### Results for crystals that contain tin (formation energy, density and mean nearest-neighbour distance)

I calculated the formation energy, density and mean nearest-neighbour distance of 7 crystals that contain tin with PBE, using GPAW 26.7.0, and the values are collected in the table below. Keep in mind that the mean atomic mass is not a computed result. It is fixed by the composition.

| crystal | structure | mean atomic mass (u) | formation energy (eV/atom) | density (g/cm³) | mean nearest-neighbour distance (Å) |
|---|---|---|---|---|---|
| Ti4AlMo2Sn | R-3m | 66.13 | -0.28 | 6.61 | 2.733 |
| Si3Sn | I-42d | 50.74 | 0.34 | 4.52 | 2.576 |
| Sr2SnPbO6 | P4/mmm | 59.71 | -1.87 | 6.74 | 2.238 |
| SrSnN2 | P4/nmm | 58.59 | -0.22 | 5.71 | 2.189 |
| Si5SnC6 | R3 | 27.60 | -0.03 | 4.02 | 1.918 |
| MoSnO4F2 | Pmmm | 39.58 | -1.82 | 4.26 | 1.912 |
| CoSnH3 | Cmcm | 36.13 | 0.20 | 5.41 | 1.477 |

The density ranges from 4.02 g/cm³ for Si5SnC6 up to 6.74 g/cm³ for Sr2SnPbO6. I see a general trend: a higher mean atomic mass usually comes with a higher density.

Compare Ti4AlMo2Sn with Sr2SnPbO6. The mean atomic mass of Ti4AlMo2Sn is 66.13 u, that of Sr2SnPbO6 59.71 u, but the density of Ti4AlMo2Sn, 6.61 g/cm³, is lower than that of Sr2SnPbO6, 6.74 g/cm³. Density is the mean atomic mass divided by the volume per atom. With the mass in u and the volume in Å³, multiplying by 1.6605 gives g/cm³. With PBE, calculated volumes usually come out slightly too large, so the densities are slightly too low.